The table below lists the density and mean nearest-neighbour distance of 18 elemental crystals, all of which were calculated with TPSS in VASP.

```json
[
  {"crystal": "Ta", "structure": "hcp", "density (g/cm³)": 16.321, "mean nearest-neighbour distance (Å)": 2.8918},
  {"crystal": "Mo", "structure": "bcc", "density (g/cm³)": 10.170, "mean nearest-neighbour distance (Å)": 2.7303},
  {"crystal": "Au", "structure": "P6_3/mmc", "density (g/cm³)": 18.734, "mean nearest-neighbour distance (Å)": 2.8917},
  {"crystal": "Si", "structure": "P6_3/mmc", "density (g/cm³)": 2.305, "mean nearest-neighbour distance (Å)": 2.3567},
  {"crystal": "Cu", "structure": "P6_3/mmc", "density (g/cm³)": 9.232, "mean nearest-neighbour distance (Å)": 2.5232},
  {"crystal": "Pd", "structure": "bcc", "density (g/cm³)": 11.779, "mean nearest-neighbour distance (Å)": 2.6911},
  {"crystal": "Sr", "structure": "bcc", "density (g/cm³)": 2.710, "mean nearest-neighbour distance (Å)": 4.1161},
  {"crystal": "Pd", "structure": "P6_3/mmc", "density (g/cm³)": 11.850, "mean nearest-neighbour distance (Å)": 2.7530},
  {"crystal": "Cu", "structure": "fcc", "density (g/cm³)": 9.172, "mean nearest-neighbour distance (Å)": 2.5340},
  {"crystal": "C", "structure": "P6_3/mmc", "density (g/cm³)": 3.501, "mean nearest-neighbour distance (Å)": 1.5435},
  {"crystal": "Sn", "structure": "bcc", "density (g/cm³)": 7.356, "mean nearest-neighbour distance (Å)": 3.2652},
  {"crystal": "Au", "structure": "bcc", "density (g/cm³)": 18.658, "mean nearest-neighbour distance (Å)": 2.8344},
  {"crystal": "La", "structure": "hcp", "density (g/cm³)": 6.352, "mean nearest-neighbour distance (Å)": 3.7152},
  {"crystal": "Na", "structure": "bcc", "density (g/cm³)": 1.008, "mean nearest-neighbour distance (Å)": 3.6639},
  {"crystal": "S", "structure": "Pm-3m", "density (g/cm³)": 3.061, "mean nearest-neighbour distance (Å)": 2.5908},
  {"crystal": "Sb", "structure": "bcc", "density (g/cm³)": 7.595, "mean nearest-neighbour distance (Å)": 3.2580},
  {"crystal": "Nb", "structure": "bcc", "density (g/cm³)": 8.637, "mean nearest-neighbour distance (Å)": 2.8522},
  {"crystal": "C", "structure": "Ia-3", "density (g/cm³)": 3.565, "mean nearest-neighbour distance (Å)": 1.4570}
]
```

The values of mean nearest-neighbour distance give no useful indication of the density within this set of crystals. For Ta the mean nearest-neighbour distance is 2.8918 Å and for Nb it is 2.8522 Å, so the two hardly differ, yet the density amounts to 16.321 g/cm³ in the first case and 8.637 g/cm³ in the second.